For 15 crystals that contain phosphorus, the minimum optical phonon frequency, volume per atom and maximum zone-centre phonon frequency without LO shift were calculated with PBEsol. The program used was VASP. The table below shows the results.

```
crystal               min. optical phonon at Γ (cm⁻¹)  volume per atom (Å³)  max. phonon at Γ, no LO shift (cm⁻¹)
Al2SbP3 (P3m1)                                   19.0                 23.29                                 452.0
Al2In2Bi3P (Pmm2)                                24.9                 31.32                                 375.0
LiZnPTe4 (I-4)                                   30.2                 30.24                                 353.3
AlIn3Sb2P2 (Amm2)                                33.2                 28.36                                 355.4
Cd2PI (R3m)                                      34.0                 30.87                                 299.9
Ga3In2As4P (R3m)                                 36.7                 24.32                                 349.8
CsPH2O4 (P2_1)                                   36.7                 14.43                                2384.5
Al3In2AsP4 (R3m)                                 43.4                 22.83                                 454.3
AlGaTlP3 (P3m1)                                  44.2                 22.36                                 431.3
Al5SbAs2P2 (Imm2)                                57.8                 23.05                                 424.2
Al3InAs3P (Cm)                                   77.5                 23.41                                 409.6
MgSiAsP (I2_12_12_1)                             90.2                 21.98                                 464.5
Al2GaAs2P (Imm2)                                 90.7                 21.97                                 423.6
AlWPC (P3m1)                                    116.7                 14.99                                 640.2
RuP4 (P2_1/c)                                   186.4                 15.18                                 512.6
```

- Crystals with a higher maximum zone-centre phonon frequency without LO shift mostly have a smaller volume per atom. This is a tendency, not a strict rule.
- The tendency does not hold for Al2SbP3 and Al2GaAs2P. For Al2SbP3, the maximum zone-centre phonon frequency without LO shift is 452.0 cm⁻¹ and the volume per atom is 23.29 Å³. For Al2GaAs2P, they are 423.6 cm⁻¹ and 21.97 Å³. So Al2SbP3 has the higher maximum zone-centre phonon frequency without LO shift but the larger volume per atom.
- Among these crystals, the volume per atom ranges from 14.43 Å³ for CsPH2O4 to 31.32 Å³ for Al2In2Bi3P.